# Calculated band gap, ionisation energy and mean nearest-neighbour distance of films that contain arsenic

The table below gives band gap, ionisation energy and mean nearest-neighbour distance for 13 films that contain arsenic, calculated with PBEsol using VASP 6.6.1.

```
crystal              crystal structure                     film  band gap (eV)  ionisation energy (eV)  mean nearest-neighbour distance (Å)
Ga3SbAs2(010)                     Imm2                   18.6 Å            0.5                   4.542                               2.4820
GaIn2As3(100)                    I-4m2                    6.3 Å            0.2                   4.871                               2.5516
AlGaIn3As5(11-20)                  R3m                    8.4 Å            1.1                   5.045                               2.5145
BAs(110)                             –  14 Å, As at the surface            0.2                   5.097                               2.0446
Ga5As3P2(11-20)                    R3m                    7.9 Å            1.0                   5.109                               2.3826
B5SbAs4(11-20)                     R3m                    6.9 Å            0.3                   5.119                               2.0473
Ga3As2N(11-20)                    P3m1                    7.5 Å            0.8                   5.160                               2.1687
GaIn4AsP4(010)                      Cm                    6.2 Å            0.5                   5.201                               2.4712
GaInAsP(11-20)                       –   8 Å, As at the surface            1.4                   5.230                               2.4209
Al3Ga2Sb2As3(11-20)                R3m                    4.2 Å            1.5                   5.295                               2.4710
AlAs(10-10)                   wurtzite                   13.9 Å            1.4                   5.359                               2.4317
GaAlAs2(11-20)                     R3m                    4.0 Å            1.7                   5.442                               2.3964
BeSiAs2(110)                     I-42d                    3.8 Å            1.2                   5.580                               2.2317
```

Of the crystals in the table, 4 contain aluminium. Their band gap averages 1.4 eV, while the other crystals average 0.7 eV. Across the table, a larger band gap tends to go with a higher ionisation energy. AlGaIn3As5(11-20) and GaIn4AsP4(010) go against this tendency. AlGaIn3As5(11-20) has the larger band gap of the two (1.1 eV against 0.5 eV), yet its ionisation energy (5.045 eV) is lower than that of GaIn4AsP4(010) (5.201 eV).